The table below lists the maximum zone-centre phonon frequency without LO shift, transverse speed of sound, longitudinal speed of sound and Poisson's ratio of 20 crystals that contain nickel, all calculated with SevenNet-0 in SevenNet.

| crystal | structure | max. phonon at Γ, no LO shift (cm⁻¹) | transverse speed of sound (km/s) | longitudinal speed of sound (km/s) | Poisson's ratio |
|---|---|---|---|---|---|
| MnCoNiPd | Pmm2 | 225.0 | 2.1 | 4.1 | 0.3114 |
| CaNi4Si2Pb | P-6m2 | 359.8 | 2.0 | 4.1 | 0.3369 |
| FeNi3 | Cu3Au type | 293.0 | 2.5 | 5.3 | 0.3583 |
| Fe2CoNi | R-3m | 300.2 | 2.4 | 5.2 | 0.3595 |
| ZrNiSi2 | Pmn2_1 | 373.4 | 2.7 | 5.9 | 0.3627 |
| Al3CoNiRu | P4mm | 355.5 | 3.0 | 6.5 | 0.3677 |
| Fe2Co3Ni6Pt | Pm | 261.3 | 2.4 | 5.3 | 0.3738 |
| TiCoNiSi6 | P3m1 | 419.0 | 3.0 | 6.9 | 0.3852 |
| Ni3PtGe4 | Pmc2_1 | 239.5 | 1.8 | 4.3 | 0.3924 |
| Ni2PdPt | Pmm2 | 220.3 | 1.9 | 4.6 | 0.3950 |
| InNiCuPd | Pmmm | 214.9 | 1.8 | 4.3 | 0.3953 |
| Al5Ni3CuRu | P4mm | 341.1 | 2.2 | 5.6 | 0.4022 |
| NiPtSiGe | Pmn2_1 | 373.0 | 1.6 | 4.2 | 0.4105 |
| BeFeNi2 | P4/mmm | 513.8 | 2.0 | 5.1 | 0.4105 |
| NiCu5Sn2 | Pmm2 | 209.4 | 1.6 | 4.1 | 0.4113 |
| ScNi2Ge2 | I4/mmm | 262.3 | 1.8 | 4.8 | 0.4190 |
| InNi2Sb | Pmn2_1 | 207.0 | 1.4 | 3.8 | 0.4227 |
| Al2NiPt | I4/mmm | 311.7 | 1.5 | 4.5 | 0.4333 |
| NiPdB | Pmn2_1 | 558.7 | 1.5 | 5.1 | 0.4515 |
| Ni3IrSi8 | Cmmm | 334.1 | 1.4 | 5.2 | 0.4608 |

- A higher Poisson's ratio mostly comes with a lower transverse speed of sound in this table, though not in every case.
- Exceptions exist. Take TiCoNiSi6: its Poisson's ratio, 0.3852, is higher than that of MnCoNiPd, 0.3114. Yet its transverse speed of sound, 3.0 km/s, is higher than that of MnCoNiPd, 2.1 km/s.
- On average, the transverse speed of sound is 2.6 km/s for the 5 crystals that contain cobalt, and 1.8 km/s for the others.